Crystals that contain barium and their calculated longitudinal speed of sound and elastic constant C12

SevenNet calculations at the SevenNet-l3i5 level were carried out for 14 crystals that contain barium, and the resulting longitudinal speed of sound and elastic constant C12 are tabulated below. The mean atomic mass is not a result of the calculations but follows directly from the formula.

```
crystal,structure,longitudinal speed of sound (km/s),C12 (GPa),mean atomic mass (u)
BaTiTe3,P6_3/mmc,2.85,38.64,113.60
Ba2MnHgO4,P4/mmm,2.99,42.89,74.27
Ba3MgP2O,P4/mmm,3.79,19.80,73.46
BaAl4Si3,P4/mmm,3.85,29.49,41.19
BaSrPb2O6,P4/mmm,4.91,59.13,73.53
BaHfFe2O6,R3,5.05,93.54,52.35
Ba2TaCoO6,P4/mmm,5.30,108.87,61.05
BaTaO3,cubic perovskite,5.76,105.22,73.26
BaTaNO2,P4/mmm,6.21,100.77,72.86
Ba2NbRuO6,Fm-3m,6.22,110.03,56.46
BaCu3Ru4O12,Im-3,6.47,147.86,46.21
BaNaZrTaO6,F-43m,6.64,82.14,52.85
Ba2ZrTiO6,Fm-3m,6.83,94.75,50.97
Ba2SrZr2Nb2O12,R-3m,7.22,97.32,48.55
```

Where the longitudinal speed of sound is higher, the elastic constant C12 is, as a rule, higher too. Against this trend, the elastic constant C12 of BaNaZrTaO6 (82.14 GPa) is lower than that of Ba2TaCoO6 (108.87 GPa), even though the longitudinal speed of sound of BaNaZrTaO6 (6.64 km/s) is higher than that of Ba2TaCoO6 (5.30 km/s). Of all entries, the elastic constant C12 is highest for BaCu3Ru4O12 (147.86 GPa) and lowest for Ba3MgP2O (19.80 GPa).